Computed refractive index, band gap, effective electron mass and minimum optical phonon frequency for a set of crystals that contain oxygen

Each row of the table is one of 14 crystals that contain oxygen, with its refractive index, band gap, effective electron mass and minimum optical phonon frequency as obtained from r2SCAN calculations in the unnamed plane-wave code.

```
crystal	structure	long-wavelength refractive index	band gap (eV)	electron mass (mₑ)	min. optical phonon at Γ (cm⁻¹)
CO2	P6_222	1.8	7.086	1.24	-261
SnO2	P6_222	1.7	2.616	0.36	-91
SiPb2O4	I4/mmm	2.4	1.658	0.34	-90
MgSb2O6	C2/m	1.9	2.103	0.32	-65
Y2ScAg3O6	C2/m	2.2	2.739	0.61	40
YScO3	Cm	2.0	4.366	2.52	57
MgHfIn2O6	P-3m1	2.1	1.936	0.33	66
Ca2AuBrO2	R-3m	2.0	3.253	0.56	72
ThTi2O6	C2/c	2.3	3.662	3.02	76
BaBiAsO6	P312	2.0	2.214	0.50	91
NaNbO3	R3c	2.2	3.330	1.02	101
ZrO2	P4_2/nmc	2.3	4.598	0.84	103
SiGeO4	Cmmm	1.9	4.059	0.37	195
BPO4	I-4	1.6	8.261	0.56	238
```

Of the crystals in the table, ThTi2O6 has the largest effective electron mass, at 3.02 mₑ, and MgSb2O6 has the smallest, at 0.32 mₑ. As a general tendency, the effective electron mass and the band gap rise together: crystals whose effective electron mass is larger usually have a larger band gap. This does not hold for ThTi2O6 and BPO4. Although ThTi2O6 has the larger effective electron mass of the two (3.02 mₑ against 0.56 mₑ), its band gap is smaller, at 3.662 eV against 8.261 eV. Another case that does not follow the tendency is Y2ScAg3O6 compared with SiGeO4. With 0.61 mₑ, Y2ScAg3O6 has the larger effective electron mass of the two, against 0.37 mₑ for SiGeO4, but its band gap of 2.739 eV is smaller than the 4.059 eV found for SiGeO4.

When reading the table of phonon frequencies, treat a negative value as an imaginary frequency. Its presence shows that this form of the structure is not stable.